For 10 point defects in crystals that contain selenium, the defect formation energy and outward shift of the neighbours were calculated with rVV10 using the unnamed plane-wave code, and the results are collected in the following table.

| crystal | crystal structure | defect | defect formation energy (eV) | mean outward shift of neighbours (Å) |
|---|---|---|---|---|
| Ge4SnTe4Se | R3m | Se-on-Te antisite (site 2 of 4), cell of 30 atoms | -0.219 | -0.1 |
| WSe2 | P6_3/mmc | Se vacancy, cell of 23 atoms | 2.211 | -0.1 |
| PdSeS | P2_1/c | S vacancy, cell of 23 atoms | 2.028 | -0.1 |
| WMo3Te6Se2 | – | Mo vacancy (next to 2 Mo, 1 Se and 5 Te), sheet, cell of 23 atoms | 2.119 | 0.0 |
| W3MoTe4Se4 | Pm | Mo-on-W antisite (next to 2 Se, 4 Te and 2 W), cell of 24 atoms | -0.480 | 0.0 |
| TiSe2 | P6_3mc | Ti vacancy, cell of 23 atoms | 4.401 | 0.0 |
| Ge4Se3S | Pm | Ge vacancy (site 4 of 4), cell of 31 atoms | 1.725 | 0.0 |
| PdSe2 | Pbca | Se-on-Pd antisite, cell of 24 atoms | 2.202 | 0.1 |
| Ti2Sn3Se4S6 | P3m1 | S vacancy (site 2 of 6), cell of 44 atoms | 1.997 | 0.4 |
| AuSe | C2/m | Au vacancy (2-fold site), cell of 23 atoms | 0.940 | 0.5 |

The defect formation energy does not follow the outward shift of the neighbours in any evident way here. The highest defect formation energy in the table belongs to the Ti vacancy in TiSe2 (4.401 eV), while the Mo-on-W antisite in W3MoTe4Se4 has the lowest (-0.480 eV). The mean defect formation energy is 0.473 eV among the 3 crystals that contain tellurium and 2.215 eV among those that do not. The defects are neutral, and their energies refer to atoms exchanged with the pure elements.